### Change in volume per atom, distance to the site's neighbours and substitution energy in a set of point defects in crystals that contain osmium

Using r2SCAN in the unnamed plane-wave code, the change in volume per atom, distance to the site's neighbours and substitution energy were calculated for 11 point defects in crystals that contain osmium, and these values make up the table below.

| crystal | crystal structure | defect | change in volume (%) | mean distance to neighbours (Å) | substitution energy (eV) |
|---|---|---|---|---|---|
| Os | hcp | Ir-doped, cell of 36 atoms | 0.0 | 2.71 | -0.06 |
| ThOs2Si2 | I4/mmm | Co-doped, cell of 25 atoms | -1.0 | 2.36 | 0.25 |
| OsAs2 | Pnnm | C-doped, cell of 24 atoms | -1.5 | 2.33 | 4.02 |
| CsOs2O6 | Fd-3m | H-doped, cell of 36 atoms | -0.4 | 1.88 | 2.34 |
| ThOs2B2 | Fddd | Ba-doped, cell of 30 atoms | 1.0 | 3.08 | 2.04 |
| LiOsO3 | R-3c | In-doped, cell of 40 atoms | 2.6 | 2.03 | 1.90 |
| ZrOs2 | P6_3/mmc | W-doped, cell of 36 atoms | -0.8 | 3.05 | 2.44 |
| HfOs2 | P6_3/mmc | Zr-doped, cell of 36 atoms | 0.1 | 3.08 | -0.01 |
| ScOs2 | P6_3/mmc | Ti-doped, cell of 36 atoms | -0.5 | 3.05 | 0.72 |
| OsS2 | Pa-3 | N-doped, cell of 48 atoms | -1.1 | 2.20 | 3.47 |
| LuOs3B2 | P6/mmm | Ru-doped, cell of 36 atoms | -0.1 | 2.18 | -0.32 |

The crystals Ba-doped ThOs2B2 and W-doped ZrOs2 show that a similar distance to the site's neighbours does not mean a similar change in volume per atom, since their distance to the site's neighbours values are 3.08 Å and 3.05 Å but their change in volume per atom values are 1.0 % and -0.8 %. There is no clear link between the distance to the site's neighbours and the change in volume per atom in the data collected here.

The defect energies refer to neutral defects, where atoms are exchanged with the pure elements.